Calculated density of states near the Fermi level and volume per atom of crystals that contain ruthenium

Below, 8 crystals that contain ruthenium are listed together with their density of states near the Fermi level and volume per atom, which were obtained from PBE calculations in VASP.

\begin{tabular}{lrr}
\hline
crystal & DOS within 0.2 eV of the Fermi level (states/eV per atom) & volume per atom (Å³) \\
\hline
TiNi3Ru3W (Pmm2) & 0.96 & 13.151 \\
RuW2 (P-3m1) & 1.28 & 15.547 \\
IrRuO3 (R3c) & 0.44 & 10.972 \\
IrRuSi4 (R-3m) & 0.54 & 15.451 \\
IrRu (CsCl type) & 1.77 & 14.725 \\
Ni2RuGe (Heusler) & 1.32 & 12.521 \\
PdRu (CsCl type) & 1.14 & 14.733 \\
Al2CuRu3 (P-3m1) & 1.13 & 13.378 \\
\hline
\end{tabular}

For RuW2 a volume per atom of 15.547 Å³ was obtained, the largest in the set, and for IrRuO3 one of 10.972 Å³, the smallest. The values show no evident connection between the volume per atom and the density of states near the Fermi level. The volume per atom of RuW2, 15.547 Å³, is close to that of IrRuSi4, 15.451 Å³. The density of states near the Fermi level, however, is 1.28 states/eV per atom for RuW2 and 0.54 states/eV per atom for IrRuSi4.